For 13 single layers that contain chlorine, the density of states near the Fermi level, mean nearest-neighbour distance and band gap were calculated at the PBE level in CP2K 2026.2. The results are tabulated below.

| crystal | DOS within 0.2 eV of the Fermi level (states/eV per atom) | mean nearest-neighbour distance (Å) | band gap (eV) |
|---|---|---|---|
| NiClO | 0.77 | 2.06 | 0.000 |
| AlFeCl2O2 | 0.14 | 2.08 | 0.000 |
| TiClO | 0.55 | 2.15 | 0.000 |
| Fe2PCl | 0.56 | 2.35 | 0.000 |
| Sc4NCl4O | 0.27 | 2.38 | 0.000 |
| Sc4CCl4O | 0.32 | 2.40 | 0.000 |
| Fe2AsCl | 0.47 | 2.46 | 0.000 |
| TiCl2 | 0.75 | 2.48 | 0.000 |
| Sc4SiCl4O | 0.31 | 2.50 | 0.000 |
| Fe2SbCl | 0.48 | 2.52 | 0.000 |
| Fe2BiCl | 0.57 | 2.56 | 0.000 |
| TaAsCl | 0.53 | 2.60 | 0.000 |
| YZrCl2 | 0.89 | 2.71 | 0.000 |

- The largest mean nearest-neighbour distance in the table belonged to YZrCl2, at 2.71 Å, and the smallest to NiClO, at 2.06 Å.
- Across these crystals, the mean nearest-neighbour distance gave no useful indication of the density of states near the Fermi level.
- The mean nearest-neighbour distance of NiClO (2.06 Å) was close to that of AlFeCl2O2 (2.08 Å), while the density of states near the Fermi level differed markedly, at 0.77 states/eV per atom and 0.14 states/eV per atom.